**Crystals of space group R-3c that contain oxygen: lattice parameter c and volume per atom**

We ran r2SCAN calculations in the unnamed code for 6 crystals of space group R-3c that contain oxygen. The table shows the resulting lattice parameter c and volume per atom.

| crystal | c (Å) | volume per atom (Å³) |
|---|---|---|
| LuAlO3 | 12.522 | 9.87 |
| ScBO3 | 15.299 | 10.02 |
| NaBiO3 | 13.969 | 13.19 |
| Ti2O3 | 13.766 | 10.31 |
| Rh2O3 | 13.878 | 10.58 |
| ScCoO3 | 12.077 | 9.35 |

Where the lattice parameter c is larger, the volume per atom is usually larger too. ScBO3 and Rh2O3 go against this tendency. ScBO3 has the larger lattice parameter c (15.299 Å against 13.878 Å), but its volume per atom is smaller (10.02 Å³ against 10.58 Å³).